Calculated volume per atom and lattice parameter c for crystals of space group I4mm that contain sulfur

Table lists 7 crystals of space group I4mm that contain sulfur with volume per atom and lattice parameter c, calculated with LDA in CP2K.

| crystal | volume per atom (Å³) | c (Å) |
|---|---|---|
| SnPb4Te2S3 | 27.5 | 30.043 |
| Cd4SnTe2S3 | 23.3 | 28.700 |
| Ge4SnTe2S3 | 22.9 | 28.486 |
| HgSnPb3S5 | 23.4 | 28.387 |
| MgSnPb3S5 | 23.1 | 28.342 |
| ZnSnPb3S5 | 23.0 | 28.069 |
| Mg4SnTe2S3 | 22.1 | 28.027 |

SnPb4Te2S3 has the largest lattice parameter c in the table, 30.043 Å. Mg4SnTe2S3 has the smallest, 28.027 Å. In most rows a larger volume per atom goes with a larger lattice parameter c. MgSnPb3S5 vs Ge4SnTe2S3: the volume per atom of MgSnPb3S5 is larger (23.1 Å³ vs 22.9 Å³), its lattice parameter c smaller (28.342 Å vs 28.486 Å). Contrary to the trend.